Data set: effective hole mass, minimum direct gap and effective electron mass of crystals of space group P3m1 that contain carbon

GPAW 26.7.0 was used with TASK to calculate the effective hole mass, minimum direct gap and effective electron mass of the 6 crystals of space group P3m1 that contain carbon tabulated below. All structures were relaxed with PBE in an earlier step, and were not relaxed again for these calculations.

| crystal | hole mass (mₑ) | minimum direct gap (eV) | electron mass (mₑ) |
|---|---|---|---|
| SiC | 0.551 | 3.7 | 0.34 |
| Si3PbC4 | 0.551 | 1.5 | 0.33 |
| SiSnC2 | 0.440 | 2.5 | 0.31 |
| SiPbC2 | 0.184 | 0.5 | 0.10 |
| SnC | 0.213 | 1.2 | 0.09 |
| GeSiC2 | 0.513 | 3.9 | 0.31 |

The values of effective electron mass span from 0.09 mₑ (SnC) up to 0.34 mₑ (SiC). On the whole, effective hole mass and effective electron mass rise together: where the effective hole mass is larger, the effective electron mass tends to be larger as well. The trend does not hold for SnC and SiPbC2. Although SnC has the larger effective hole mass of the two (0.213 mₑ versus 0.184 mₑ), its effective electron mass of 0.09 mₑ is smaller than that of SiPbC2 (0.10 mₑ).